What the table holds is the defect formation energy, maximum shift of a host atom and outward shift of the neighbours of 6 magnesium vacancies, and every value comes from a PET-OMat-S+D3(BJ) calculation run in UPET.

| crystal | crystal structure | defect | defect formation energy (eV) | max. shift of a host atom (Å) | mean outward shift of neighbours (Å) |
|---|---|---|---|---|---|
| MgI2 | CdI2 type | Mg vacancy, cell of 26 atoms | 0.5 | 0.0 | 0.0 |
| LiMgAs | half-Heusler | Mg vacancy, cell of 47 atoms | 3.6 | 0.2 | 0.0 |
| Ca2Mg4Bi3As | P3m1 | Mg vacancy (site 1 of 4), cell of 29 atoms | 1.7 | 0.3 | -0.1 |
| MgZnCd2S4 | Pm | Mg vacancy, −1.2% biaxial strain in the (001) plane, cell of 31 atoms | 5.6 | 0.5 | -0.2 |
| MgZn2Te3 | Imm2 | Mg vacancy, cell of 29 atoms | 3.1 | 0.4 | -0.3 |
| MgHgTe2 | R3m | Mg vacancy, cell of 27 atoms | 3.1 | 0.5 | -0.3 |

Most of the time, the crystal with the larger maximum shift of a host atom is the one with the smaller outward shift of the neighbours. One exception is the Mg vacancy in MgZnCd2S4 against the Mg vacancy in MgZn2Te3: the Mg vacancy in MgZnCd2S4 has the larger maximum shift of a host atom (0.5 Å against 0.4 Å), yet its outward shift of the neighbours is larger, -0.2 Å against -0.3 Å.

So all defects here are neutral, with energies for atoms exchanged with the pure elements.